Calculated layer spacing, band gap, ionisation energy and energy above the bulk of sheets that contain bismuth

The table lists the layer spacing, band gap, ionisation energy and energy above the bulk of 9 sheets that contain bismuth, calculated with PBE+D3(BJ) in Quantum ESPRESSO 7.5.

```
crystal       form  layer spacing (Å)  band gap (eV)  ionisation energy (eV)  energy above the bulk (J/m²)
NaBiCl4   2 layers             5.7831           2.80                     7.6                           0.2
BiBr3     2 layers             6.4589           2.86                     7.1                           0.2
BiIO      2 layers             9.1831           1.58                     6.3                           0.3
ZnBi2Se4  2 layers            12.5853           0.55                     5.3                           0.4
Bi2Se3    3 layers             9.5141           0.40                     5.5                           0.4
Bi2TeSe2  3 layers             9.6678           0.64                     5.5                           0.4
Bi2Te2Se  3 layers             9.9111           0.39                     5.0                           0.4
Bi2Te3    3 layers            10.1224           0.47                     4.9                           0.5
BiSbS2I2  2 layers            10.1007           1.63                     6.2                           0.6
```

As a tendency, the layer spacing increases with the energy above the bulk. BiSbS2I2 and ZnBi2Se4 are one exception to this tendency: BiSbS2I2 has the higher energy above the bulk (0.6 J/m² against 0.4 J/m²), yet its layer spacing is smaller (10.1007 Å against 12.5853 Å). The mean layer spacing is 10.4196 Å for the 4 crystals that contain selenium and 8.3296 Å for the others.